Minimum direct gap and mean nearest-neighbour distance for films that contain silicon: calculated values

The following table holds calculated values of the minimum direct gap and mean nearest-neighbour distance for 10 films that contain silicon. The calculations were done with PBE in the unnamed code.

| crystal | crystal structure | film | minimum direct gap (eV) | mean nearest-neighbour distance (Å) |
|---|---|---|---|---|
| LiSiNO(100) | Pca2_1 | 5.2 Å | 3.446 | 1.69 |
| SiGeN2O(010) | Cm | 6.0 Å | 1.780 | 1.69 |
| Mg2ZnSi3N6(010) | Cm | 9.2 Å | 1.392 | 1.78 |
| SiGeO4(010) | P2_1/c | 8.7 Å | 2.804 | 1.78 |
| ZnSiO3(100) | C2/m | 10.0 Å | 1.593 | 1.79 |
| NbSiC2(11-20) | P3m1 | 4.8 Å | 0.368 | 1.90 |
| Si2GeC(110) | Pmc2_1 | 6.0 Å | 0.435 | 1.97 |
| Al4SiC2(11-20) | R-3m | 7.1 Å | 0.562 | 2.04 |
| Si3Ge3Sn2C2(010) | Cm | 3.8 Å | 1.111 | 2.05 |
| MgSiP2(110) | I-42d | 8.1 Å | 1.103 | 2.29 |

The minimum direct gap is largest for LiSiNO(100) (3.446 eV) and smallest for NbSiC2(11-20) (0.368 eV). A tendency can be seen for the mean nearest-neighbour distance to be smaller where the minimum direct gap is larger.

An exception is seen with Si3Ge3Sn2C2(010) and NbSiC2(11-20): Si3Ge3Sn2C2(010) has the larger minimum direct gap (1.111 eV against 0.368 eV), yet its mean nearest-neighbour distance (2.05 Å) is larger than that of NbSiC2(11-20) (1.90 Å). A mean minimum direct gap of 2.406 eV is found for the 4 crystals that contain oxygen, compared with 0.829 eV for the rest.